### Minimum direct gap and transverse speed of sound in crystals that contain aluminium from calculations

Here, 7 crystals that contain aluminium are listed with their minimum direct gap and transverse speed of sound. Each value was computed with HISS in the unnamed code.

<table>
<tr><th>crystal</th><th>structure</th><th>minimum direct gap (eV)</th><th>transverse speed of sound (km/s)</th></tr>
<tr><td>Al2Ru</td><td>Fddd</td><td>1.91</td><td>4.52</td></tr>
<tr><td>Zn2AlAuTe4</td><td>I-42m</td><td>2.09</td><td>2.02</td></tr>
<tr><td>Zn2AlAgTe4</td><td>I-42m</td><td>2.42</td><td>2.04</td></tr>
<tr><td>NaZn2AlTe4</td><td>I-42m</td><td>2.49</td><td>1.79</td></tr>
<tr><td>Mg2AlAgSe4</td><td>I-42m</td><td>3.42</td><td>2.16</td></tr>
<tr><td>Al2Cu2SeS3</td><td>C2</td><td>3.48</td><td>3.09</td></tr>
<tr><td>Li2Al2SeS3</td><td>C2</td><td>4.75</td><td>3.13</td></tr>
</table>

Among these crystals, the transverse speed of sound is highest for Al2Ru, with 4.52 km/s. It is lowest for NaZn2AlTe4, with 1.79 km/s. There is no obvious pattern linking the minimum direct gap to the transverse speed of sound in these data. The mean transverse speed of sound differs between two groups. It is 1.95 km/s for the 3 crystals that contain tellurium. It is 3.22 km/s for the others.